The table below lists the density of states near the Fermi level and maximum atomic spin moment of 14 crystals of two elements. All values were calculated with PBE in FLEUR. All calculations start from structures that were relaxed earlier with LDA.

| crystal | structure | DOS within 0.2 eV of the Fermi level (states/eV per atom) | max. spin moment of an atom (μB) |
|---|---|---|---|
| MnZn3 | Cu3Au type | 0.5 | 2.137 |
| NiO | zinc blende | 0.9 | 1.330 |
| Co4Cu | Immm | 0.9 | 1.616 |
| MnAl | CsCl type | 1.0 | 1.811 |
| CoPt | R-3m | 1.0 | 1.869 |
| Fe3Co | Cmmm | 1.0 | 2.343 |
| MnFe | CsCl type | 1.0 | 1.584 |
| MnNi3 | Cu3Au type | 1.1 | 2.902 |
| FePt | CsCl type | 1.3 | 2.901 |
| FePd | CsCl type | 1.4 | 2.982 |
| CoRu3 | Cmmm | 1.4 | 1.701 |
| FeNi | CsCl type | 1.5 | 2.658 |
| CoCu2 | fluorite | 1.7 | 1.383 |
| Ce3Sn | Cu3Au type | 2.8 | 0.584 |

No crystal here exceeds Ce3Sn in density of states near the Fermi level, which reaches 2.8 states/eV per atom, and none falls below MnZn3, which comes to 0.5 states/eV per atom. In these data the maximum atomic spin moment does not follow the density of states near the Fermi level in any evident way. A mean density of states near the Fermi level of 0.9 states/eV per atom is found for the 4 crystals that contain manganese, compared with 1.4 states/eV per atom for all others. Moving one element down its group gives the series FeNi 1.5 states/eV per atom, FePd 1.4 states/eV per atom, FePt 1.3 states/eV per atom, and the density of states near the Fermi level falls throughout.